I ran LDA calculations in GPAW for 6 crystals of space group Pa-3 that contain selenium, and the table gives the volume per atom and density that came out of them. The column for mean atomic mass needs no calculation. It follows from the formula of each crystal.

```
crystal  mean atomic mass (u)  volume per atom (Å³)  density (g/cm³)
CuSe2                   73.83                 17.89              6.9
SiSe2                   62.01                 18.78              5.5
PdSe2                   88.12                 18.84              7.8
ZnSe2                   74.44                 19.54              6.3
CdSe2                   90.12                 23.14              6.5
HgSe2                  119.51                 24.30              8.2
```

The volume per atom ranges from 17.89 Å³ for CuSe2 to 24.30 Å³ for HgSe2. A larger volume per atom usually goes with a higher mean atomic mass here. SiSe2 and CuSe2 go against this: with 18.78 Å³ against 17.89 Å³, SiSe2 has the larger volume per atom, while its mean atomic mass (62.01 u) is lower than that of CuSe2 (73.83 u). The volume per atom of SiSe2 (18.78 Å³) is close to that of PdSe2 (18.84 Å³). Their mean atomic masses, however, differ clearly, at 62.01 u and 88.12 u. The series ZnSe2 19.54 Å³, CdSe2 23.14 Å³, HgSe2 24.30 Å³ differs in a single element, taken from successive rows of one group, and the volume per atom grows from each member to the next.